Summary of calculated band gap and energy above the bulk in sheets that contain antimony

Below are 17 sheets that contain antimony with their band gap and energy above the bulk, each calculated with PBE+D3(BJ) using VASP.

| crystal | form | band gap (eV) | energy above the bulk (J/m²) |
|---|---|---|---|
| InSb | 3 layers | 0.00 | 0.894 |
| SbP | 3 layers | 0.00 | 0.777 |
| VMn2SbTe5 | single layer | 0.00 | 0.661 |
| VSbSe4 | single layer | 0.00 | 0.498 |
| TiSbTe2Se2 | 2 layers | 0.00 | 0.480 |
| ScSb3Te4Se2 | 2 layers | 0.29 | 0.475 |
| ScBi2SbTe6 | 2 layers | 0.58 | 0.471 |
| InSb3Te5Se | single layer | 0.28 | 0.460 |
| InBiSb4Te9 | single layer | 0.42 | 0.456 |
| Bi2Sb2Te4SeS | single layer | 0.87 | 0.451 |
| Bi2Sb2Te5S | 2 layers | 0.47 | 0.410 |
| InSbTe2S | single layer | 0.43 | 0.387 |
| YBi2SbS6 | 2 layers | 0.86 | 0.345 |
| VSbN2Cl2 | 2 layers | 0.00 | 0.299 |
| In2SbI | 3 layers | 0.22 | 0.254 |
| SbBr3 | 4 layers | 2.33 | 0.191 |
| BiSbBr6 | 2 layers | 2.49 | 0.188 |

Crystals with a higher energy above the bulk mostly have a smaller band gap, though the trend is not strict. Compare ScBi2SbTe6 and VSbN2Cl2. The energy above the bulk is higher for ScBi2SbTe6 (0.471 J/m² against 0.299 J/m²), but the band gap of ScBi2SbTe6 is larger (0.58 eV against 0.00 eV), contrary to the trend.